Crystals of space group P4/mmm, volume per atom and minimum direct gap

Here are 13 crystals of space group P4/mmm. Their volume per atom and minimum direct gap were calculated with PBE in CP2K. The mean atomic mass column is taken from the formula, not calculated.

```
crystal     volume per atom (Å³)  mean atomic mass (u)  minimum direct gap (eV)
BaSr2Zr3O9                 14.90                  48.7                    3.515
Na5ICl4                    26.48                  38.4                    2.840
Sr3Zr2SnO9                 14.52                  47.2                    2.789
CaZrSeO2                   18.88                  48.5                    2.478
BaSrO2                     20.33                  64.2                    2.374
BaCaO2                     18.95                  52.4                    2.227
ScH2F                      15.31                  16.5                    2.211
Na2TaNbO6                  12.53                  41.6                    1.956
Cs2PdCl4                   40.03                  73.4                    1.561
Tl2SnPbI6                  50.70                 149.6                    0.771
Y3InN4                     14.47                  54.7                    0.513
CsSnI2Cl                   45.58                 108.2                    0.500
TiH2O                      12.60                  16.5                    0.220
```

Tl2SnPbI6 tops the table in volume per atom with 50.70 Å³, while Na2TaNbO6 sits at the bottom with 12.53 Å³. Crystals with a larger volume per atom mostly have a higher mean atomic mass too.

An exception: Na5ICl4 has a larger volume per atom than Y3InN4 (26.48 Å³, 14.47 Å³), and still its mean atomic mass is lower (38.4 u, 54.7 u). For the 3 entries that contain iodine, the volume per atom averages 40.92 Å³. The remaining ones average 18.25 Å³.